Calculated values of distance to the site's neighbours, substitution energy and change in volume per atom for hafnium-doped crystals

The following table gives calculated values of the distance to the site's neighbours, substitution energy and change in volume per atom for 20 hafnium-doped crystals. All calculations were carried out with MACE-MPA-0 in MACE.

| crystal | crystal structure | defect | mean distance to neighbours (Å) | substitution energy (eV) | change in volume (%) |
|---|---|---|---|---|---|
| Sr2TiTaO6 | P4/mmm | Hf-doped, cell of 40 atoms | 2.057 | -0.653 | 1.6 |
| MoN | P6_3mc | Hf-doped, cell of 48 atoms | 2.201 | -1.774 | 1.3 |
| YScInN3 | Imm2 | Hf-doped, cell of 30 atoms | 2.246 | -0.752 | -1.6 |
| TaNbN2 | Cmc2_1 | Hf-doped, cell of 32 atoms | 2.246 | -0.596 | 0.5 |
| ZrTiN2 | P4/mmm | Hf-doped, cell of 32 atoms | 2.249 | -0.474 | 1.0 |
| YScIn2N4 | Pmmm | Hf-doped, cell of 32 atoms | 2.266 | -0.479 | -1.3 |
| Y2ScInN4 | R-3m | Hf-doped, cell of 32 atoms | 2.291 | -0.381 | -0.1 |
| Y3SiBrN4 | P-43m | Hf-doped, cell of 36 atoms | 2.360 | 0.429 | -1.8 |
| RuSi | CsCl type | Hf-doped, cell of 32 atoms | 2.641 | -0.677 | 2.0 |
| Ta2Ni3 | P4/nmm | Hf-doped, cell of 40 atoms | 2.662 | -0.440 | 0.5 |
| W3MoSi8 | P2/m | Hf-doped, cell of 24 atoms | 2.679 | 0.477 | 1.6 |
| V5Mo | P-3m1 | Hf-doped, cell of 36 atoms | 2.715 | 1.097 | 1.8 |
| Ti4NbRu5 | P4/m | Hf-doped, cell of 30 atoms | 2.723 | 0.141 | 1.1 |
| ZrTiMoSi6 | P2 | Hf-doped, cell of 36 atoms | 2.725 | 0.114 | -0.1 |
| ZrSe | NiAs type | Hf-doped, cell of 36 atoms | 2.736 | 0.420 | -0.2 |
| TiSi2 | Fddd | Hf-doped, cell of 36 atoms | 2.737 | 0.514 | 1.5 |
| TaNbCo4 | F-43m | Hf-doped, cell of 24 atoms | 2.859 | -0.364 | 0.8 |
| Nb3Ga | Pm-3n | Hf-doped, cell of 32 atoms | 3.049 | -0.076 | 0.6 |
| CaBe2Ge2 | P4/nmm | Hf-doped, cell of 40 atoms | 3.051 | 1.298 | -1.8 |
| Nb3Al | Pm-3n | Hf-doped, cell of 32 atoms | 3.064 | 0.029 | 0.4 |

The distance to the site's neighbours ranged from 2.057 Å for Hf-doped Sr2TiTaO6 to 3.064 Å for Hf-doped Nb3Al. Where the distance to the site's neighbours was larger, the substitution energy was mostly higher too. An exception was found in Hf-doped Nb3Al and Hf-doped V5Mo. Although the distance to the site's neighbours was larger for Hf-doped Nb3Al (3.064 Å) than for Hf-doped V5Mo (2.715 Å), the substitution energy of Hf-doped Nb3Al was lower: 0.029 eV against 1.097 eV. The 7 crystals that contain nitrogen had a mean distance to the site's neighbours of 2.266 Å, the others one of 2.746 Å. For Hf-doped CaBe2Ge2 and Hf-doped Nb3Al, the distance to the site's neighbours was almost the same (3.051 Å and 3.064 Å), while the substitution energy was not (1.298 eV and 0.029 eV).

The defect energies referred to neutral defects and to atoms exchanged with the pure elements.